This memo collects calculated band gaps for 13 crystals that contain aluminium. The calculations were run with PBE0@PBE in GPAW. Structural relaxation was done in advance with LDA, and these calculations start from the relaxed structures. The mean atomic mass in the table is not a result of the calculations. It follows directly from the formula. It should be kept in mind that some of these crystals exist only on paper. Calculations like these cannot show whether they can be made.

<table>
<tr><th>crystal</th><th>band gap (eV)</th><th>mean atomic mass (u)</th></tr>
<tr><td>Al2CdTe4 (I-4)</td><td>3.041</td><td>96.7</td></tr>
<tr><td>GaAlSb2 (Cm)</td><td>1.537</td><td>85.1</td></tr>
<tr><td>Ga3AlAs4 (Pm)</td><td>2.159</td><td>67.0</td></tr>
<tr><td>Al2InAs3 (I-4m2)</td><td>2.578</td><td>65.6</td></tr>
<tr><td>Al2InBAs4 (Pm)</td><td>1.836</td><td>59.9</td></tr>
<tr><td>Al2GaInP4 (Pm)</td><td>2.726</td><td>45.3</td></tr>
<tr><td>TaAlGe2O6 (Fm-3m)</td><td>3.821</td><td>44.9</td></tr>
<tr><td>NaAlSeS (R3m)</td><td>3.358</td><td>40.3</td></tr>
<tr><td>Al4AsP3 (Amm2)</td><td>2.637</td><td>34.5</td></tr>
<tr><td>Al4GaP5 (Imm2)</td><td>2.855</td><td>33.3</td></tr>
<tr><td>GaAlN2 (P3m1)</td><td>5.062</td><td>31.2</td></tr>
<tr><td>AlGaO3 (C2/m)</td><td>6.034</td><td>28.9</td></tr>
<tr><td>Al5GaN6 (P31m)</td><td>5.974</td><td>24.1</td></tr>
</table>

In most cases, a higher mean atomic mass goes together with a smaller band gap. One exception: Al2CdTe4 has a higher mean atomic mass than Al2InBAs4 (96.7 u against 59.9 u), while the band gap of Al2CdTe4 is larger (3.041 eV against 1.836 eV). Of the crystals in the table, 4 contain arsenic. Their mean band gap is 2.302 eV, while the remaining crystals average 3.823 eV.